For 13 crystals of space group P2, the following table gives the bulk modulus, Young's modulus, density and formation energy as calculated with MACE-MPA-0 in MACE.

```
crystal	bulk modulus (GPa)	Young's modulus (GPa)	density (g/cm³)	formation energy (eV/atom)
LaYTa2O8	127.8	150	7.39	-3.42
Dy2TaNbO8	147.7	169	7.98	-3.37
LuYTaNbO8	126.0	150	7.42	-3.36
La2TaNbO8	131.4	144	6.67	-3.35
Y2TaNbO8	138.0	161	6.31	-3.35
Hf2TiNbO8	149.2	105	6.42	-3.30
Sc2TaNbO8	162.2	173	5.66	-3.28
ScTaNbAlO8	184.2	187	5.84	-3.12
ZrHfSiGeO8	217.3	239	6.62	-2.98
Si2GeSn3O12	31.9	49	4.17	-2.03
HfTi3Si6Ge2	149.2	233	5.83	-0.47
BaCaAl7Ga	51.5	59	3.23	-0.23
Mg6CoNi2	61.3	66	3.43	-0.09
```

ZrHfSiGeO8 has the highest bulk modulus in the table, 217.3 GPa, and Si2GeSn3O12 has the lowest, 31.9 GPa. The table shows a general tendency for the Young's modulus to increase along with the bulk modulus, although not in every case. An exception is Hf2TiNbO8: its bulk modulus of 149.2 GPa is higher than that of LaYTa2O8 (127.8 GPa), while its Young's modulus of 105 GPa is lower than that of LaYTa2O8 (150 GPa).